Listed below are the defect formation energy, maximum shift of a host atom and gap between filled and empty levels of 10 tellurium vacancies, as obtained from calculations at the rVV10 level with the unnamed code.

| crystal | crystal structure | defect | defect formation energy (eV) | max. shift of a host atom (Å) | gap between filled and empty levels (eV) |
|---|---|---|---|---|---|
| GeBi2Sb2Te7 | P3m1 | Te vacancy (site 7 of 7), cell of 47 atoms | 1.46 | 0.73 | 0.3 |
| Ge4TeSe2S | Pm | Te vacancy, cell of 31 atoms | 1.57 | 0.61 | 0.4 |
| Ge2SnSb6Te9S3 | Cm | Te vacancy (site 6 of 6), cell of 41 atoms | 1.69 | 0.41 | 0.0 |
| GeSb2Te2Se2 | R3m | Te vacancy (next to 3 Sb), cell of 27 atoms | 1.46 | 0.39 | 0.2 |
| WMoTe4 | P-6m2 | Te vacancy (next to 3 W), cell of 23 atoms | 2.65 | 0.28 | 0.2 |
| GeBi4Te7 | P-3m1 | Te vacancy (site 1 of 4), cell of 35 atoms | 1.67 | 0.21 | 0.4 |
| Mo2Te3S | P3m1 | Te vacancy (site 1 of 3), cell of 23 atoms | 2.21 | 0.14 | 0.1 |
| Mo2Te2SeS | Cm | Te vacancy (site 1 of 4), cell of 23 atoms | 2.39 | 0.11 | 0.1 |
| Mo4Te5Se3 | Cm | Te vacancy (site 3 of 5), cell of 23 atoms | 2.57 | 0.10 | 0.1 |
| Mo4Te5S3 | Cm | Te vacancy (site 2 of 5), cell of 23 atoms | 2.48 | 0.09 | 0.0 |

Taking separately the 5 crystals that contain germanium, one finds a mean defect formation energy of 1.57 eV for them and of 2.46 eV for the rest. In the majority of cases, the crystals of larger maximum shift of a host atom are those of lower defect formation energy. One departure from the trend concerns the Te vacancy in WMoTe4 and the Te vacancy in Mo2Te2SeS. With 0.28 Å against 0.11 Å, the Te vacancy in WMoTe4 has the larger maximum shift of a host atom, but its defect formation energy (2.65 eV) is higher than that of the Te vacancy in Mo2Te2SeS (2.39 eV). The defects considered carry no charge. Their energies are stated for atoms exchanged with the pure elements.